Listed below are the formation energy, mean nearest-neighbour distance and density of states near the Fermi level of 9 crystals of three elements. All values are calculated, with PBEsol as the method and SIESTA as the program.

| crystal | structure | formation energy (eV/atom) | mean nearest-neighbour distance (Å) | DOS within 0.2 eV of the Fermi level (states/eV per atom) |
|---|---|---|---|---|
| AlCu2Ru | P-3m1 | 0.1170 | 2.59 | 0.80 |
| HfNbO4 | I-4m2 | -3.1420 | 2.04 | 0.71 |
| CoPdSn2 | Pnnm | -0.1851 | 2.62 | 0.56 |
| NbV2C | Cmcm | -0.4268 | 2.23 | 0.52 |
| NiCuSn2 | P-3m1 | -0.1043 | 2.56 | 0.40 |
| AlCuPt | Imma | -0.4103 | 2.49 | 0.38 |
| TlAgTe2 | I-4m2 | 0.0074 | 2.98 | 0.35 |
| Ti2VC3 | I4/mmm | -0.8367 | 2.09 | 0.35 |
| GePb3C2 | I-4m2 | 1.2099 | 2.42 | 0.24 |

The largest mean nearest-neighbour distance in the table belongs to TlAgTe2 (2.98 Å), the smallest to HfNbO4 (2.04 Å). Crystals with a higher formation energy tend to have a larger mean nearest-neighbour distance as well, although the relation is not strict. The comparison of GePb3C2 with CoPdSn2 runs against this tendency. Although the formation energy of GePb3C2 is higher, at 1.2099 eV/atom compared with -0.1851 eV/atom, its mean nearest-neighbour distance of 2.42 Å is smaller than the 2.62 Å of CoPdSn2.